## Computed formation energy, elastic constant C44 and Poisson's ratio for crystals that contain sulfur

Here we look at 19 crystals that contain sulfur. For each one, the formation energy, elastic constant C44 and Poisson's ratio were computed with MACE-MPA-0, using MACE, and the results are collected in the table.

```
crystal     structure  formation energy (eV/atom)  C44 (GPa)  Poisson's ratio
GeS         rock salt                       -0.20       19.6           0.3031
LuTlSeS           R3m                       -1.43       24.6           0.2318
Cr4InCuS8       F-43m                       -0.66       40.8           0.3046
Zn3Se2S         I-4m2                       -0.75       39.5           0.3004
RbLiSO4          P6_3                       -2.06       21.3           0.2772
Ga2CuPS2        I-4m2                       -0.52       41.2           0.3108
Cd5TeSe2S2      I-4m2                       -0.60       21.2           0.3538
Mg6TeSe3S2       P3m1                       -1.23       14.9           0.3418
ZrSO            P2_13                       -2.55       54.6           0.3355
MgS          wurtzite                       -1.43       20.5           0.3424
Li2ZnSnS4         I-4                       -0.91       31.2           0.2754
CaZrSO2        P4/mmm                       -2.64       21.6           0.2740
NaLiNbSbS6         R3                       -0.71        5.3           0.3161
Ge3SeS2         P-3m1                       -0.20       50.8           0.2911
Zn8Se3S5         P3m1                       -0.77       24.9           0.3014
CsErS4         P4/nbm                       -1.22       14.4           0.2924
Sr4SeS3         Pm-3m                       -2.12       25.4           0.2239
Al4FeHgS8       F-43m                       -0.80       50.2           0.3263
Mg4CdS5           R3m                       -1.26       15.6           0.3515
```

It is worth checking whether formation energy and Poisson's ratio are related. In this table they show no clear connection.